This table holds the maximum atomic spin moment and distance to the site's neighbours of 10 point defects in crystals that contain tellurium, calculated with PBE in GPAW.

```
crystal,crystal structure,defect,max. spin moment of an atom (μB),mean distance to neighbours (Å)
FeTeSe,Pmn2_1,12.5% Mn,1.407,2.4997
In2TeSe,–,"11.1% P, sheet",0.161,2.5238
CrGeTe3,–,"Fe-doped, sheet, cell of 30 atoms",2.836,2.6710
Li2FeTe2,P-4m2,25% W,3.008,2.7116
InTeI,–,"12.5% Sb, sheet",0.191,2.8551
MnTe2,Pa-3,12.5% Bi,3.462,2.8707
BiTeI,–,"14.3% Si, sheet",0.184,2.9497
MnBi2Te4,–,"Ge-doped, sheet, cell of 28 atoms",4.091,2.9976
Cs2Na2TeS,P4mm,"As-doped, cell of 24 atoms",0.257,3.0955
Na2Te,Pnma,"P-doped, cell of 24 atoms",0.236,3.1364
```

The maximum atomic spin moment ranges from 0.161 μB for In2TeSe with 11.1% P to 4.091 μB for Ge-doped MnBi2Te4. Set side by side, the distances to the site's neighbours and maximum atomic spin moments of these crystals show no clear pattern.